## Computed minimum direct gap, electron affinity and ionisation energy for films with (11-20) faces that contain oxygen

Each row is one of 10 films with (11-20) faces that contain oxygen, with its minimum direct gap, electron affinity and ionisation energy as calculated with HSE06@PBE in GPAW 26.7.0. One thing to keep in mind is that the structures were relaxed beforehand with a different method, PBE.

```
crystal           crystal structure                     film  minimum direct gap (eV)  electron affinity (eV)  ionisation energy (eV)
Al2O3(11-20)                    R-3                    4.8 Å                    5.199                    3.14                    8.27
BaHgO2(11-20)                  R-3m                    8.4 Å                    3.956                    1.73                    5.43
LaLuO3(11-20)                     –   8 Å, La at the surface                    4.647                    1.13                    5.47
HgAs2O6(11-20)                P-31m                    7.4 Å                    3.681                    4.77                    8.35
KBiO3(11-20)                   R-3c                    6.0 Å                    1.267                    5.81                    7.07
Na2TaNbO6(11-20)                R-3                   11.1 Å                    4.691                    2.98                    7.61
Y2Te2O(11-20)                 P-6m2                    6.0 Å                    1.654                    3.09                    4.73
BaSrO2(11-20)                  R-3m                    5.7 Å                    2.284                    1.50                    3.78
Ga2O3(11-20)                    R-3                   10.2 Å                    3.648                    5.41                    9.06
Y2Al2SeO5(11-20)                  –  11 Å, Se at the surface                    3.893                    3.75                    7.64
```

Nothing in the table has an ionisation energy above that of Ga2O3(11-20), 9.06 eV, or below that of BaSrO2(11-20), 3.78 eV. There's a trend here: go to a higher ionisation energy and the electron affinity tends to be larger too. Not every pair fits. With 8.27 eV, Al2O3(11-20) has a higher ionisation energy than KBiO3(11-20) (7.07 eV), and still its electron affinity of 3.14 eV is smaller than that of KBiO3(11-20), 5.81 eV.